We ran HSE06 calculations in the unnamed plane-wave code on 7 crystals that contain nickel and collected their net spin moment per atom, degree of spin polarisation near the Fermi level and density of states near the Fermi level in the table below. Keep in mind that the geometries were taken from a PBEsol relaxation done beforehand. The mean atomic mass column is taken from the formula, not from any of the runs.

```
crystal            net moment per atom (μB)  degree of spin polarisation (%)  DOS within 0.2 eV of the Fermi level (states/eV per atom)  mean atomic mass (u)
Mn4Co3Ni (P4/mmm)                     2.453                            58.45                                                       0.50                    57
FeNiPd2 (P4/mmm)                      1.321                            55.53                                                       0.48                    82
Mn2NiS4 (C2/m)                        1.011                            14.95                                                       0.35                    42
MnNiSn (P6_3/mmc)                     1.370                            27.92                                                       0.27                    77
AlCo3Ni4 (P2/m)                       1.048                            15.83                                                       0.27                    55
MnNiSi (P6_3/mmc)                     1.284                            33.29                                                       0.26                    47
MnGaNiRh (Pmmm)                       1.226                             4.91                                                       0.19                    72
```

If you sort by degree of spin polarisation near the Fermi level, you will see the density of states near the Fermi level climb along with it for most of the crystals, though not for every one. Take MnNiSi (degree of spin polarisation near the Fermi level 33.29 %, density of states near the Fermi level 0.26 states/eV per atom) and Mn2NiS4 (degree of spin polarisation near the Fermi level 14.95 %, density of states near the Fermi level 0.35 states/eV per atom). The first has the higher degree of spin polarisation near the Fermi level, but its density of states near the Fermi level is lower, which goes against the trend. The density of states near the Fermi level ranges from 0.19 states/eV per atom for MnGaNiRh up to 0.50 states/eV per atom for Mn4Co3Ni.